Here are 10 crystals of space group P3m1 with their longitudinal speed of sound and shear modulus. None of these numbers were measured. They come from PBE calculations run in GPAW 26.7.0.

```
crystal    longitudinal speed of sound (km/s)  shear modulus (GPa)
Al3AsP2                                  7.02                   44
ZnCd2S3                                  4.37                   21
AlGaSbAs                                 4.67                   33
AlIn2As2P                                4.69                   32
AlBAs2                                   6.21                   58
K2Sn2SbAs                                3.17                   14
BaZn2TeC                                 3.54                   18
ZnCd2Se3                                 3.68                   18
Al2CS                                    7.97                   58
Al3P2N                                   8.00                   48
```

The 6 crystals that contain aluminium have a mean shear modulus of 46 GPa. The others average 18 GPa. The shear modulus and the longitudinal speed of sound tend to rise together. Where the shear modulus is higher, the longitudinal speed of sound is usually higher too. AlBAs2 and Al3P2N go against the trend. The shear modulus is 58 GPa for AlBAs2 and 48 GPa for Al3P2N. But the longitudinal speed of sound is 6.21 km/s for AlBAs2 and 8.00 km/s for Al3P2N, so it is lower for AlBAs2.